Band gaps for a set of crystals that contain oxygen

For 11 crystals that contain oxygen, we calculated band gaps with PBEsol, using ABINIT. The results are given in the following table. Structural relaxation had been done separately, with PBE, prior to the calculations reported here. Only the mean atomic mass is not a calculated quantity here. It is fixed by the formula.

```json
[
  {"crystal": "WO2", "structure": "rutile", "band gap (eV)": 0.00, "mean atomic mass (u)": 72},
  {"crystal": "Sr2ZrPbO6", "structure": "Amm2", "band gap (eV)": 0.62, "mean atomic mass (u)": 57},
  {"crystal": "CdSn2O5", "structure": "Cmcm", "band gap (eV)": 0.30, "mean atomic mass (u)": 54},
  {"crystal": "TiTaGaO6", "structure": "P4_2nm", "band gap (eV)": 1.73, "mean atomic mass (u)": 44},
  {"crystal": "Sr2TiSnO6", "structure": "I4/m", "band gap (eV)": 2.80, "mean atomic mass (u)": 44},
  {"crystal": "CaZr2SnO6", "structure": "P4/mmm", "band gap (eV)": 2.56, "mean atomic mass (u)": 44},
  {"crystal": "ZrO2", "structure": "P4_2/nmc", "band gap (eV)": 3.96, "mean atomic mass (u)": 41},
  {"crystal": "GeO2", "structure": "P3_221", "band gap (eV)": 3.16, "mean atomic mass (u)": 35},
  {"crystal": "Ca2NbAlO6", "structure": "P4/mmm", "band gap (eV)": 1.11, "mean atomic mass (u)": 30},
  {"crystal": "TiSiO4", "structure": "F-43m", "band gap (eV)": 4.03, "mean atomic mass (u)": 23},
  {"crystal": "SiO2", "structure": "I4_1/amd", "band gap (eV)": 5.75, "mean atomic mass (u)": 20}
]
```

There is a general tendency for the band gap to be smaller in crystals whose mean atomic mass is higher. An exception is found in Sr2TiSnO6 and Ca2NbAlO6. The mean atomic mass is 44 u for Sr2TiSnO6 and 30 u for Ca2NbAlO6, so Sr2TiSnO6 has the higher mean atomic mass, while its band gap, 2.80 eV, is larger than that of Ca2NbAlO6, 1.11 eV. These calculations say nothing about whether all of the crystals can be made, and some of them have so far been described only on paper.